Calculated distance to the site's neighbours, maximum gap near the Fermi level and change in volume per atom for point defects in crystals that contain sulfur

In this exercise we look at 9 point defects in crystals that contain sulfur. Their distance to the site's neighbours, maximum gap near the Fermi level and change in volume per atom were calculated with PBEsol, using VASP 6.6.1, and are listed in the table.

```
crystal	crystal structure	defect	mean distance to neighbours (Å)	max. gap near the Fermi level (eV)	change in volume (%)
Ga2CuAsS2	I-4m2	Zn-doped, cell of 30 atoms	2.3702	0.2	-0.171
Y4MgZnS8	F-43m	12.5% P	2.3356	0.3	0.712
CuAgS	Pnma	Se-doped, cell of 24 atoms	2.4687	0.4	0.907
Ag2S	Cmcm	N-doped, −2.4% biaxial strain in the (001) plane, cell of 24 atoms	2.1302	0.6	-1.618
Cs6ZnSnS6	Cm	Cl-doped, cell of 28 atoms	2.8354	0.9	0.670
Zn2SeS	R3m	In-doped, cell of 28 atoms	2.6595	1.0	3.138
Al2CdS4	spinel	Bi-doped, cell of 28 atoms	2.6377	1.0	2.889
ZnS	zinc blende	12.5% P	2.2944	1.7	0.155
Zn3Al2S6	R3	16.7% P	2.3262	2.6	0.422
```

For the distance to the site's neighbours, the extremes are Cl-doped Cs6ZnSnS6 at 2.8354 Å and N-doped Ag2S at 2.1302 Å. A larger change in volume per atom mostly goes with a larger distance to the site's neighbours in this table. Compare Se-doped CuAgS with Cl-doped Cs6ZnSnS6. The change in volume per atom of Se-doped CuAgS is larger (0.907 % against 0.670 %), while its distance to the site's neighbours is smaller (2.4687 Å against 2.8354 Å).